### Elastic constant C12 and elastic constant C13 for crystals of space group R3m

Each row is one of 19 crystals of space group R3m. The columns hold elastic constant C12 and elastic constant C13. The values come from PET-OMAD-S calculations run in UPET.

```
crystal      C12 (GPa)  C13 (GPa)
K4ZnBiAs             9          7
ScSbSe3             24         11
Pb4TeSeS2           26         40
Ti4SeS7             31         26
Ga4Sb2AsP           37         31
GaSbP6              41         35
Mg2Zn3SeS4          47         41
InCuTeS             51         40
HgPbTeS             55         40
AlBP2               57         55
In3Au2Sb            69         65
InB3P4              70         32
Ga7As3N4            81         60
ZrTi2Ta2Si5         82        119
MgReAs2            114         43
Hf2Ti2C3N          120        132
CdRuAsP            128         59
MgRuAs2            149         47
NbVCO              164        167
```

The elastic constant C12 ranges from 9 GPa for K4ZnBiAs to 164 GPa for NbVCO. A higher elastic constant C12 tends to go with a higher elastic constant C13.

Compare InB3P4 with Mg2Zn3SeS4. The elastic constant C12 of InB3P4, 70 GPa, is higher than the 47 GPa of Mg2Zn3SeS4. The elastic constant C13 of InB3P4, 32 GPa, is lower than the 41 GPa of Mg2Zn3SeS4. This goes against the tendency. For the 4 crystals that contain selenium, the elastic constant C12 averages 32 GPa. For all others it averages 82 GPa. Whether all of these crystals can be made is not shown by these calculations. Some have never been made.